The following table holds the band gap, ionisation energy and electron affinity of 9 films with (11-20) faces. The values come from calculations in GPAW with PBE0@PBE. The crystal structures were relaxed beforehand with r2SCAN.

```
crystal,crystal structure,film,band gap (eV),ionisation energy (eV),electron affinity (eV)
ZnCdTe2(11-20),P3m1,4.4 Å,3.9,6.502,2.6
InAlSb2(11-20),P3m1,4.5 Å,2.7,5.893,3.2
KInS2(11-20),R-3m,5.9 Å,3.4,5.683,2.2
GeSnSeS(11-20),R3m,8.0 Å,2.1,5.440,3.4
CaCN2(11-20),R-3m,5.6 Å,4.2,5.220,1.0
CaCd2P2(11-20),P-3m1,8.6 Å,2.0,5.017,3.0
NaSnP(11-20),P6_3mc,7.9 Å,2.2,4.343,2.1
Cs2O(11-20),R-3m,12.4 Å,2.7,3.623,0.9
Cs2PtC2(11-20),P-3m1,5.8 Å,1.8,2.229,0.4
```

As a tendency, the crystals with the higher ionisation energies also have the larger electron affinities. ZnCdTe2(11-20) and GeSnSeS(11-20) depart from this tendency. The ionisation energy of ZnCdTe2(11-20) is higher (6.502 eV against 5.440 eV), but its electron affinity is smaller (2.6 eV against 3.4 eV). The electron affinity ranges from 0.4 eV for Cs2PtC2(11-20) to 3.4 eV for GeSnSeS(11-20).